### A comparison of density and mean nearest-neighbour distance among crystals that contain nitrogen

The entries of the following table give the density and mean nearest-neighbour distance of 9 crystals that contain nitrogen, as computed with MACE-MPA-0 in MACE. Of the quantities in the table, the mean atomic mass is the one that follows from the formula rather than from a calculation.

| crystal | density (g/cm³) | mean nearest-neighbour distance (Å) | mean atomic mass (u) |
|---|---|---|---|
| Al2GaB3N6 (P31m) | 3.935 | 1.6451 | 20.0 |
| Al2GaBP3N (Amm2) | 3.177 | 1.9870 | 30.2 |
| Ta3Nb3CN5 (Pm) | 10.825 | 2.0777 | 75.3 |
| ZrTi3NbN5 (I4mm) | 6.284 | 2.1056 | 39.8 |
| HfTi5N6 (C2/m) | 6.958 | 2.1140 | 41.8 |
| Y2AlInN4 (P-4m2) | 5.191 | 2.1357 | 47.0 |
| YNbSN2 (P-6m2) | 5.274 | 2.2326 | 48.4 |
| Nb2CN (P-6m2) | 7.809 | 2.2567 | 53.0 |
| Ga4As3N (R3m) | 5.196 | 2.2912 | 64.7 |

On the whole, the mean atomic mass follows the mean nearest-neighbour distance, with crystals of larger mean nearest-neighbour distance mostly showing a higher mean atomic mass. A counterexample is provided by Y2AlInN4, whose mean nearest-neighbour distance of 2.1357 Å is larger than the 2.0777 Å of Ta3Nb3CN5, while its mean atomic mass of 47.0 u is lower than that of Ta3Nb3CN5, which is 75.3 u. Among all entries, the largest mean nearest-neighbour distance is found for Ga4As3N and the smallest mean nearest-neighbour distance for Al2GaB3N6, with values of 2.2912 Å and 1.6451 Å respectively.